### Computed density of states near the Fermi level, lattice parameter a and density for a set of crystals with the cubic perovskite structure

Using CP2K at the PBE level, we calculated the density of states near the Fermi level, lattice parameter a and density of 10 crystals with the cubic perovskite structure. The results are tabulated below. The mean atomic mass is derived from the formula alone and is included for reference.

```
crystal  DOS within 0.2 eV of the Fermi level (states/eV per atom)  mean atomic mass (u)   a (Å)  density (g/cm³)
BaReO3                                                        0.60                  74.3  4.0498              9.3
CuPbH3                                                        0.21                  54.8  3.7801              8.4
BaMoO3                                                        0.40                  56.3  4.0881              6.8
NbSnO3                                                        0.43                  51.9  4.0752              6.4
SrMoO3                                                        0.38                  46.3  4.0092              6.0
SrVO3                                                         0.34                  37.3  3.8739              5.3
CaMoO3                                                        0.37                  36.8  3.9651              4.9
SrCuH3                                                        0.05                  30.8  3.7707              4.8
CaNbO3                                                        0.24                  36.2  4.0256              4.6
KTaS3                                                         0.36                  63.2  4.8487              4.6
```

The largest lattice parameter a in the table belongs to KTaS3, at 4.8487 Å, and the smallest to SrCuH3, at 3.7707 Å. The lattice parameter a and the density of states near the Fermi level broadly move together: crystals with a larger lattice parameter a mostly show a higher density of states near the Fermi level. KTaS3 and BaReO3 go against this tendency. KTaS3 has the larger lattice parameter a (4.8487 Å against 4.0498 Å), yet its density of states near the Fermi level is lower (0.36 states/eV per atom against 0.60 states/eV per atom). A near-identical lattice parameter a, 4.0498 Å for BaReO3 and 4.0256 Å for CaNbO3, does not bring a similar density of states near the Fermi level. The values are 0.60 states/eV per atom and 0.24 states/eV per atom.